Using VASP with r2SCAN, we computed the gap between filled and empty levels and maximum atomic spin moment of 10 chromium-doped crystals. The table gives the values.

| crystal | crystal structure | defect | gap between filled and empty levels (eV) | max. spin moment of an atom (μB) |
|---|---|---|---|---|
| SiC | P6_3mc | Cr-doped, cell of 48 atoms | 1.370 | 2.1 |
| Si3N4 | P6_3/m | Cr-doped, cell of 28 atoms | 1.245 | 1.9 |
| Rb4Ni3Pd3S8 | C2 | Cr-doped, cell of 36 atoms | 0.711 | 3.6 |
| SnO2 | P4_2/mnm | Cr-doped, cell of 24 atoms | 0.500 | 2.1 |
| CaV2O5 | Pmmn | Cr-doped, cell of 32 atoms | 0.177 | 2.0 |
| Hf3N4 | I-43d | Cr-doped, cell of 28 atoms | 0.044 | 2.3 |
| ZnS | P6_3mc | Cr-doped, cell of 36 atoms | 0.000 | 3.7 |
| MnFe2O4 | I4_1/amd | Cr-doped, cell of 28 atoms | 0.000 | 4.2 |
| GaP | zinc blende | Cr-doped, cell of 54 atoms | 0.000 | 3.1 |
| Cs2SnCl6 | Fm-3m | Cr-doped, cell of 36 atoms | 0.000 | 2.3 |

On the whole, the gap between filled and empty levels tended to be smaller where the maximum atomic spin moment was larger. Comparing Cr-doped Rb4Ni3Pd3S8 with Cr-doped Hf3N4 gave an exception. Cr-doped Rb4Ni3Pd3S8 had a larger maximum atomic spin moment, 3.6 μB against 2.3 μB, and still a gap between filled and empty levels that was larger, 0.711 eV against 0.044 eV.